## Worked example: maximum gap near the Fermi level and distance to the site's neighbours of point defects in crystals that contain sulfur

Using GPAW 26.7.0 with LDA, maximum gap near the Fermi level and distance to the site's neighbours were computed for 12 point defects in crystals that contain sulfur, and these values make up the table below.

```
crystal	crystal structure	defect	max. gap near the Fermi level (eV)	mean distance to neighbours (Å)
Cu2GePbS4	I-4	25% Pt, −1.2% biaxial strain in the (001) plane	0.30	2.43
HfSeS	–	I-doped, sheet, cell of 27 atoms	0.62	2.95
WMoSe2S2	–	25% Cl, sheet	0.98	2.48
ZnS	P6_3mc	25% Al, +0.5% biaxial strain in the (0001) plane	2.08	2.28
Zn2SeS	P3m1	25% P	0.57	2.33
SiSeS	–	Bi-doped, sheet, cell of 36 atoms	0.48	2.85
In2S3	R-3c	12.5% Cd	0.65	2.62
ZrHfSeS3	–	8.33% P, sheet	0.50	2.51
SrLi2GeS4	I-42m	6.25% Cl, +0.8% biaxial strain in the (001) plane	1.29	2.51
NaLi3S2	Fd-3m	Sr-doped, cell of 24 atoms	3.04	3.06
Al2CdS4	spinel	Bi-doped, cell of 28 atoms	0.92	2.62
ZrSO	P2_13	Cl-doped, cell of 24 atoms	1.89	2.43
```

Of all entries, Sr-doped NaLi3S2 shows the largest distance to the site's neighbours (3.06 Å), while ZnS with 25% Al shows the smallest (2.28 Å). No clear connection between maximum gap near the Fermi level and distance to the site's neighbours can be read from these values.